# Computed minimum direct gap and effective electron mass of crystals that contain antimony

For 11 crystals that contain antimony we calculated the minimum direct gap and effective electron mass with r2SCAN in VASP 6.6.1, and the table collects the results. One thing to keep in mind is that the structures were relaxed with PBE before these calculations were done. The mean atomic mass is just the formula's atomic masses averaged, so it is not an output of the calculations.

\begin{tabular}{lrrr}
\hline
crystal & minimum direct gap (eV) & electron mass (mₑ) & mean atomic mass (u) \\
\hline
Ti2AgSbO6 (R3) & 2.861 & 1.40 & 42.1 \\
Na2TaSbO6 (R-3) & 3.389 & 0.45 & 44.5 \\
K2TaSbO6 (Fm-3m) & 2.774 & 0.35 & 47.7 \\
Al5SbAs3P3 (Cm) & 1.308 & 0.45 & 47.9 \\
NaSbSeS (R3m) & 1.377 & 0.22 & 63.9 \\
LaBeSbO (P4/nmm) & 0.733 & 0.33 & 71.4 \\
NbPb2SbO6 (Amm2) & 1.800 & 0.82 & 72.5 \\
AlInSbP (P3m1) & 0.318 & 0.09 & 73.6 \\
BiSbS3 (C2) & 1.843 & 0.60 & 85.4 \\
AuSbS2 (C2/c) & 1.728 & 0.54 & 95.7 \\
KNa2SbI6 (P4/m) & 0.552 & 0.12 & 96.8 \\
\hline
\end{tabular}

The minimum direct gap is largest for Na2TaSbO6 (3.389 eV) and smallest for AlInSbP (0.318 eV). The minimum direct gap and the effective electron mass mostly go up together here. Where the minimum direct gap is larger, the effective electron mass is usually larger too. Not every pair fits. For Na2TaSbO6 the minimum direct gap is 3.389 eV and for NbPb2SbO6 it is 1.800 eV, so Na2TaSbO6 is ahead there. Its effective electron mass, however, is smaller: 0.45 mₑ for Na2TaSbO6, 0.82 mₑ for NbPb2SbO6. Group the crystals into those that contain oxygen, 5 of them, and the others. The mean minimum direct gap is 2.311 eV for the first group and 1.188 eV for the second.